For 7 crystals that contain bromine, the refractive index, static permittivity and band gap were computed at the PBEsol level with VASP. The values are given in the table.

```
crystal      structure  long-wavelength refractive index  static relative permittivity  band gap (eV)
RbBr          P6_3/mmc                              1.48                          3.96           4.11
LiH2BrO           Cmcm                              1.75                          9.10           4.48
Cs2BrCl         P4/mmm                              1.75                          8.96           4.66
NaAgBrCl           R3m                              1.97                          9.11           2.11
Ac2BrClO2         P4mm                              2.08                         13.71           4.11
Ca6As3Br2Cl       P31m                              2.30                          9.81           1.74
Ca2AsBr           P3m1                              2.31                          9.65           1.77
```

The largest band gap in the table was found for Cs2BrCl, at 4.66 eV, and the smallest for Ca6As3Br2Cl, at 1.74 eV. The refractive index tended to fall as the band gap rose. Against this tendency, the band gap of LiH2BrO (4.48 eV) exceeded that of RbBr (4.11 eV), while the refractive index of LiH2BrO, at 1.75, was higher than that of RbBr, at 1.48.